We report the distance to the site's neighbours and substitution energy of 15 point defects in crystals that contain ruthenium. All values were obtained from r2SCAN calculations performed with the unnamed code.

| crystal | crystal structure | defect | mean distance to neighbours (Å) | substitution energy (eV) |
|---|---|---|---|---|
| Ba2LaRuO6 | P-1 | Co-doped, cell of 40 atoms | 1.8845 | 2.00 |
| RuO2 | P4_2/mnm | Mo-doped, cell of 24 atoms | 1.9364 | -2.64 |
| Ru2B3 | P6_3/mmc | Al-doped, cell of 40 atoms | 2.3236 | 1.54 |
| BaRuO3 | R-3m | Se-doped, cell of 30 atoms | 2.3897 | 3.90 |
| RuWSi | P-62m | Ge-doped, cell of 27 atoms | 2.3921 | 1.17 |
| Al4NiRu3 | Im-3m | Co-doped, cell of 32 atoms | 2.5306 | 0.61 |
| TiRu | CsCl type | Fe-doped, cell of 32 atoms | 2.6260 | 1.34 |
| NbAlRu2 | Heusler | Co-doped, cell of 32 atoms | 2.6393 | 1.28 |
| RuSi | P2_13 | Ni-doped, cell of 64 atoms | 2.6546 | 0.66 |
| NbRu3 | Cu3Au type | V-doped, cell of 32 atoms | 2.6711 | 0.28 |
| TiNbAl2Ru4 | R-3m | Hf-doped, cell of 32 atoms | 2.6816 | -0.03 |
| AlRu | CsCl type | In-doped, cell of 32 atoms | 2.7529 | 0.95 |
| Al5Cu3Ru2 | P4/mmm | Sn-doped, cell of 40 atoms | 2.8056 | 1.47 |
| Al3Ru2 | I4/mmm | In-doped, cell of 45 atoms | 2.8258 | 1.96 |
| Al7AgPt5Ru2 | Cm | Ge-doped, cell of 45 atoms | 2.8403 | 0.67 |

The present results reveal no clear association between substitution energy and distance to the site's neighbours. Among the crystals considered, Ge-doped Al7AgPt5Ru2 has the largest distance to the site's neighbours (2.8403 Å), while Co-doped Ba2LaRuO6 has the smallest (1.8845 Å). The 3 crystals that contain oxygen have a mean distance to the site's neighbours of 2.0702 Å, compared with 2.6453 Å for the remaining entries.